What follows is a table of 20 crystals of space group Cm. For each, the formation energy and mean nearest-neighbour distance come from calculations with PBE+D3(BJ), carried out in the unnamed code.

| crystal | formation energy (eV/atom) | mean nearest-neighbour distance (Å) |
|---|---|---|
| Hf3SeS5 | -1.632 | 2.5450 |
| VWMo2S6O2 | -1.191 | 2.2028 |
| NbWMo2S8 | -1.037 | 2.4094 |
| NbWSeS3 | -0.969 | 2.4391 |
| HfW2Se2S4 | -0.939 | 2.4716 |
| ScNb2InSe4S4 | -0.934 | 2.5061 |
| Nb2W3Se5S5 | -0.860 | 2.4626 |
| NbReSe2S2 | -0.851 | 2.4441 |
| ZrHfSn4Se4S8 | -0.831 | 2.6012 |
| Mo3TeSeS4 | -0.827 | 2.4439 |
| Sc2Bi2Te3Se3 | -0.749 | 2.8005 |
| ScInTe3 | -0.686 | 2.8761 |
| TiPtTeSe3 | -0.644 | 2.5117 |
| Sn4Se3S5 | -0.474 | 2.6206 |
| Al2Ga4Tl6Se9S3 | -0.344 | 2.5522 |
| GeSnSe3S | -0.291 | 2.5445 |
| BiSbI | -0.251 | 2.9506 |
| Ga2SbBr | -0.239 | 2.6131 |
| GaSb3Te2Se3S | -0.204 | 2.6230 |
| InBi2SbTe6 | -0.200 | 3.0118 |

- No crystal here exceeds InBi2SbTe6 in formation energy, which reaches -0.200 eV/atom, and none falls below Hf3SeS5, at -1.632 eV/atom.
- There is a general tendency in the table for a larger mean nearest-neighbour distance to go along with a higher formation energy.
- Compare Hf3SeS5 and Mo3TeSeS4: the mean nearest-neighbour distance is larger for Hf3SeS5 (2.5450 Å, against 2.4439 Å), while the formation energy is lower (-1.632 eV/atom, against -0.827 eV/atom).